Using CP2K 2026.2 with PBEsol, we computed the formation energy and elastic constant C33 of 8 crystals that contain selenium, and the table reports the results.

```
crystal,structure,formation energy (eV/atom),C33 (GPa)
AlGaSe3,R-3,-0.5870,123
LiSbSe2,I4_1/amd,-0.6273,82
ScTlSe2,R-3m,-1.2562,92
Ge4Te3Se,R3m,-0.1644,50
CsLiSe,P4/nmm,-1.1839,27
Pb4TeSeS2,P3m1,-0.3439,20
Pd3Se2,R32,-0.2363,163
GePbTeSe,P4/mmm,-0.2034,148
```

Of all entries, Pd3Se2 shows the highest elastic constant C33 and Pb4TeSeS2 the lowest, at 163 GPa and 20 GPa respectively. The formation energy does not follow the elastic constant C33 in any evident way here.